Calculated formation energy and mean nearest-neighbour distance of crystals of space group P-6m2

Here we look at 10 crystals of space group P-6m2. Their formation energy and mean nearest-neighbour distance, given in the table, come from calculations with PET-OMat-S carried out in UPET 0.3.1.

| crystal | formation energy (eV/atom) | mean nearest-neighbour distance (Å) |
|---|---|---|
| La2BeSb2Te | -0.618 | 2.7683 |
| GaInCo2Cu2 | 0.106 | 2.4523 |
| Si2Pb | 0.381 | 2.4829 |
| InBC | 0.409 | 2.0498 |
| InAu4Ge | -0.009 | 2.8059 |
| TaRu2N3 | 0.148 | 2.1346 |
| Ce2NiSi3 | -0.717 | 2.5849 |
| Ca3BiP | -0.776 | 2.9024 |
| InCo4Ge | 0.161 | 2.4266 |
| AlCu3 | -0.053 | 2.5603 |

The formation energy is highest for InBC, at 0.409 eV/atom, and lowest for Ca3BiP, at -0.776 eV/atom. The mean nearest-neighbour distance and the formation energy tend to move in opposite directions: where the mean nearest-neighbour distance is larger, the formation energy is usually lower.

Si2Pb and TaRu2N3 go against this tendency. Si2Pb has the larger mean nearest-neighbour distance (2.4829 Å against 2.1346 Å), yet its formation energy is higher: 0.381 eV/atom against 0.148 eV/atom. The same kind of reversal occurs for InAu4Ge relative to Ce2NiSi3. Here InAu4Ge is the crystal with the larger mean nearest-neighbour distance, 2.8059 Å as opposed to 2.5849 Å, while its formation energy turns out to be higher than that of Ce2NiSi3 (-0.009 eV/atom against -0.717 eV/atom). If we split the table, the 4 crystals that contain indium come to a mean formation energy of 0.167 eV/atom, and the remaining ones to -0.273 eV/atom. A similar mean nearest-neighbour distance does not guarantee a similar formation energy. For Ce2NiSi3 and AlCu3 the mean nearest-neighbour distance is 2.5849 Å and 2.5603 Å, but the formation energy is -0.717 eV/atom and -0.053 eV/atom.